# Computed maximum gap near the Fermi level and substitution energy of sulfur-doped crystals that contain selenium

Each row is one of 9 sulfur-doped crystals that contain selenium. The columns hold the maximum gap near the Fermi level and substitution energy. We calculated them in Quantum ESPRESSO with PBEsol.

\begin{tabular}{lrrrr}
\hline
crystal & crystal structure & defect & max. gap near the Fermi level (eV) & substitution energy (eV) \\
\hline
ZnCd3Se4 & P-43m & S-doped, cell of 32 atoms & 0.61 & -0.2 \\
FeSe2 & Pnnm & S-doped, cell of 24 atoms & 0.36 & -0.2 \\
ZnCd2Te2Se & P3m1 & S-doped, cell of 24 atoms & 0.30 & 0.0 \\
Cd4TeSe3 & Cm & S-doped, cell of 32 atoms & 0.28 & -0.1 \\
Ba2Bi2Se3O2 & C2/m & S-doped, cell of 27 atoms & 1.30 & 0.0 \\
Na6ZnSe4 & P6\_3mc & S-doped, cell of 44 atoms & 1.66 & -0.1 \\
La2SeO2 & P-3m1 & S-doped, cell of 30 atoms & 2.37 & -0.3 \\
MgCd5Te3Se3 & P3m1 & S-doped, cell of 36 atoms & 0.23 & -0.7 \\
Zn2TeSe & P2 & S-doped, cell of 24 atoms & 0.45 & -0.7 \\
\hline
\end{tabular}

The largest maximum gap near the Fermi level belongs to S-doped La2SeO2 (2.37 eV). The smallest maximum gap near the Fermi level belongs to S-doped MgCd5Te3Se3 (0.23 eV). Knowing the substitution energy of a crystal in this table does not tell you much about its maximum gap near the Fermi level. The mean maximum gap near the Fermi level is 0.32 eV for the 4 crystals that contain tellurium. It is 1.26 eV for all the others. The defects are neutral. Their energies are for atoms exchanged with the pure elements.